Crystals that contain silicon: densities of states near the Fermi level

Here we have 8 crystals that contain silicon, and the table gives their densities of states near the Fermi level as we calculate them with PBEsol in PySCF. The geometry comes from another method: we relax each crystal structure with r2SCAN before computing anything else. The formula alone fixes the mean atomic mass, so that column needs no calculation.

| crystal | structure | DOS within 0.2 eV of the Fermi level (states/eV per atom) | mean atomic mass (u) |
|---|---|---|---|
| MoSiAs | P4/nmm | 0.581 | 66.3 |
| WSiAs | P4/nmm | 0.507 | 95.6 |
| HfIrSi | P-62m | 0.456 | 132.9 |
| Co3PdSi4 | R3 | 0.440 | 49.4 |
| HfOsSi | P-62m | 0.424 | 132.3 |
| TaSi2 | P6_222 | 0.351 | 79.0 |
| TaSiAs | P4/nmm | 0.242 | 94.7 |
| SiSn2Pb | R3m | 0.120 | 118.2 |

Sorting by mean atomic mass doesn't sort the crystals by density of states near the Fermi level in any clear way. The density of states near the Fermi level runs from 0.120 states/eV per atom for SiSn2Pb up to 0.581 states/eV per atom for MoSiAs.